With r2SCAN in VASP, the Fermi velocity and volume per atom were calculated for 6 crystals that contain zinc. The table collects the results.

```
crystal                mean Fermi velocity (×10⁵ m/s)  volume per atom (Å³)
ZrZn (CsCl type)                                  3.5                18.374
ThZn2 (P6/mmm)                                    3.5                21.467
ZnHgAs (half-Heusler)                             7.4                22.530
MgZnNi2 (Heusler)                                 4.5                12.415
Zn3Au (Cu3Au type)                               14.0                14.855
LuZn (CsCl type)                                  5.3                20.833
```

Between volume per atom and Fermi velocity there is no evident trend across the listed crystals. The largest volume per atom in the table belongs to ZnHgAs, at 22.530 Å³, and the smallest to MgZnNi2, at 12.415 Å³.